Below are surface energy, mean nearest-neighbour distance and density of states near the Fermi level of 16 films that contain nickel, calculated with PBEsol using VASP.

```
crystal	crystal structure	film	surface energy (J/m²)	mean nearest-neighbour distance (Å)	DOS within 0.2 eV of the Fermi level (states/eV per atom)
CoNiB2(100)	Pmn2_1	7.4 Å	3.2	1.9199	0.62
NiS(11-20)	R3m	18.8 Å	0.8	2.1992	0.45
NiCuSi(110)	half-Heusler	3.8 Å	1.6	2.2851	0.68
NiSi2(111)	fluorite	12.4 Å	1.2	2.3146	0.32
CoNiSe4(110)	P2/m	8.7 Å	0.5	2.3319	0.80
TiNiSi(100)	Pnma	9.1 Å	2.9	2.3556	0.66
NiSiGe(110)	half-Heusler	5.9 Å	1.2	2.3626	0.54
AlNi(10-10)	R-3m	5.5 Å	1.9	2.3914	0.73
LaNiSi2(001)	Cmcm	4.1 Å	1.5	2.4670	0.84
Al3NiPt(11-20)	P3m1	4.1 Å	1.7	2.4688	0.66
Ni2Pd(001)	C2/c	6.3 Å	1.9	2.4864	1.84
Al3NiPtRh(100)	Amm2	6.3 Å	1.6	2.5038	0.41
Ni3Sb(100)	Pmmn	8.4 Å	1.5	2.5325	0.92
Mg2ZnNiSn2(11-20)	R3m	4.4 Å	0.9	2.5631	0.64
NiAg(110)	CsCl type	8.5 Å	1.4	2.5635	1.39
NiAuSn(001)	I4/mmm	6.3 Å	0.8	2.6399	0.77
```

At 3.2 J/m², the surface energy of CoNiB2(100) is the highest here. The surface energy of CoNiSe4(110), 0.5 J/m², is the lowest. Here the surface energy and the mean nearest-neighbour distance look unrelated.